The table lists the maximum gap near the Fermi level and outward shift of the neighbours of 7 point defects in crystals that contain phosphorus, calculated with PBE in the unnamed plane-wave code.

\begin{tabular}{lrrrr}
\hline
crystal & crystal structure & defect & max. gap near the Fermi level (eV) & mean outward shift of neighbours (Å) \\
\hline
SrFe2P4O14 & P-1 & Fe vacancy (site 2 of 2), cell of 41 atoms & 0.20 & 0.261 \\
GaInAsP & C222 & In-on-Ga antisite, −2.4\% biaxial strain in the (110) plane, cell of 32 atoms & 0.30 & 0.130 \\
In6AsP5 & C222 & P vacancy (site 3 of 3), cell of 23 atoms & 0.34 & -0.112 \\
Al2In2As3P & Fmm2 & P-on-Al antisite, cell of 40 atoms & 0.52 & 0.037 \\
AlGa4In3P8 & Pm & In vacancy (site 1 of 3), cell of 31 atoms & 0.78 & -0.102 \\
ZnGeP2 & I-42d & Ge-on-P antisite, cell of 40 atoms & 0.92 & 0.072 \\
BP & zinc blende & B-on-P antisite, cell of 54 atoms & 1.06 & -0.133 \\
\hline
\end{tabular}

Where the outward shift of the neighbours is larger, the maximum gap near the Fermi level is mostly smaller. The Ge-on-P antisite in ZnGeP2 and the P vacancy in In6AsP5 run against the tendency. The Ge-on-P antisite in ZnGeP2 has the larger outward shift of the neighbours, 0.072 Å against -0.112 Å, yet the larger maximum gap near the Fermi level, 0.92 eV against 0.34 eV. Of these crystals, the Fe vacancy in SrFe2P4O14 has the largest outward shift of the neighbours, at 0.261 Å, and the B-on-P antisite in BP the smallest outward shift of the neighbours, at -0.133 Å.